### Gap between filled and empty levels and maximum atomic spin moment of silicon vacancies

Calculations with PBE in GPAW gave the gap between filled and empty levels and maximum atomic spin moment of 11 silicon vacancies. The table below shows the results. The crystal structures had been relaxed with PBEsol before these calculations.

| crystal | crystal structure | defect | gap between filled and empty levels (eV) | max. spin moment of an atom (μB) |
|---|---|---|---|---|
| Si5GeN8 | I-4 | Si vacancy (site 2 of 2), cell of 27 atoms | 0.00 | 0.2 |
| Ge2SiN4 | Cc | Si vacancy, cell of 27 atoms | 0.05 | 0.3 |
| Si3Ge3N8 | C2 | Si vacancy (site 1 of 2), cell of 27 atoms | 0.02 | 0.3 |
| Si2CN4 | Aea2 | Si vacancy, cell of 27 atoms | 0.10 | 0.3 |
| Si3N4 | P31c | Si vacancy (site 2 of 2), cell of 27 atoms | 0.00 | 0.3 |
| Si2GeN4 | P2_1/m | Si vacancy (site 2 of 2), cell of 27 atoms | 0.00 | 0.3 |
| HfSi2GeO8 | I-4 | Si vacancy (site 1 of 2), cell of 23 atoms | 0.59 | 0.4 |
| ZrHfSi2O8 | I-4 | Si vacancy (site 2 of 2), cell of 23 atoms | 0.47 | 0.4 |
| Si3GeO8 | P-4 | Si vacancy (site 2 of 2), cell of 23 atoms | 0.39 | 0.5 |
| SiGeO4 | P2_1 | Si vacancy, cell of 23 atoms | 1.10 | 0.6 |
| SiO2 | C2 | Si vacancy (site 1 of 3), cell of 23 atoms | 0.69 | 0.6 |

The table holds 5 crystals that contain oxygen. The mean gap between filled and empty levels is 0.65 eV for these and 0.03 eV for the rest. The maximum atomic spin moment and the gap between filled and empty levels tend to rise together. A larger maximum atomic spin moment usually goes with a larger gap between filled and empty levels. The Si vacancy in Si3GeO8 and the Si vacancy in HfSi2GeO8 are an exception. The Si vacancy in Si3GeO8 has the larger maximum atomic spin moment (0.5 μB against 0.4 μB). Yet its gap between filled and empty levels is smaller, at 0.39 eV against 0.59 eV.